# Crystals of space group P1 that contain oxygen: net spin moment per atom and formation energy

The table lists the net spin moment per atom and formation energy of 13 crystals of space group P1 that contain oxygen, calculated with PBE+U in VASP.

```
crystal       net moment per atom (μB)  formation energy (eV/atom)
MgTi2FeO6                         0.00                      -3.057
V2Pb2O6F                          0.00                      -2.152
Ca3Co2O5                          0.00                      -2.456
Sr4MgV3O12                        0.05                      -2.946
Na11Li3Ni2O9                      0.16                      -1.487
Sr3NbV2O9                         0.20                      -3.049
Sr6Mn2Mo3O18                      0.28                      -2.682
Ti2ZnCoO6                         0.30                      -2.709
Sr3V2MnO9                         0.33                      -2.747
Cr8Fe3NiO16                       0.36                      -2.144
La3V5SiO14                        0.43                      -3.063
Sr4Mn2Fe7O17                      0.53                      -2.121
Mn5NiO8                           0.64                      -1.890
```

The formation energy and the net spin moment per atom show no clear relation in this table. The mean net spin moment per atom is 0.45 μB among the 4 crystals that contain manganese and 0.17 μB among the others.